**Computed density of states near the Fermi level, formation energy, density and lattice parameter a: crystals of space group P-3m1 that contain oxygen**

Using VASP with PBE+D3(BJ), we computed density of states near the Fermi level, formation energy, density and lattice parameter a for 13 crystals of space group P-3m1 that contain oxygen. The values follow.

| crystal | DOS within 0.2 eV of the Fermi level (states/eV per atom) | formation energy (eV/atom) | density (g/cm³) | a (Å) |
|---|---|---|---|---|
| Au2Hg2O5 | 0.43 | 0.114 | 11.9 | 3.41 |
| Cu2Au2O5 | 0.76 | 0.083 | 9.9 | 3.26 |
| Cd2Au2O5 | 0.57 | -0.222 | 9.9 | 3.42 |
| Zn2Au2O5 | 0.78 | -0.261 | 9.5 | 3.28 |
| PtIrO4 | 0.44 | -0.487 | 10.5 | 3.14 |
| Li2Ag4O3 | 0.48 | -0.509 | 7.3 | 3.09 |
| CoAg2GeO4 | 0.30 | -0.841 | 6.6 | 2.86 |
| Ga2CdPbO6 | 0.31 | -1.335 | 7.3 | 3.39 |
| MnAg2SiO4 | 0.20 | -1.425 | 5.9 | 2.76 |
| Al2GePbO6 | 0.12 | -1.942 | 6.0 | 3.10 |
| Al2SnPbO6 | 0.11 | -2.012 | 6.4 | 3.43 |
| CaLi2SiO4 | 0.11 | -2.175 | 2.8 | 2.95 |
| TiAl2PbO6 | 0.41 | -2.423 | 5.9 | 3.32 |

Crystals that contain gold (4 in all) average 0.64 states/eV per atom in density of states near the Fermi level, against 0.28 states/eV per atom for the remaining ones. A higher density of states near the Fermi level mostly goes with a higher formation energy. Compared with Au2Hg2O5, Zn2Au2O5 has a higher density of states near the Fermi level (0.78 states/eV per atom, 0.43 states/eV per atom) and still a lower formation energy (-0.261 eV/atom, 0.114 eV/atom).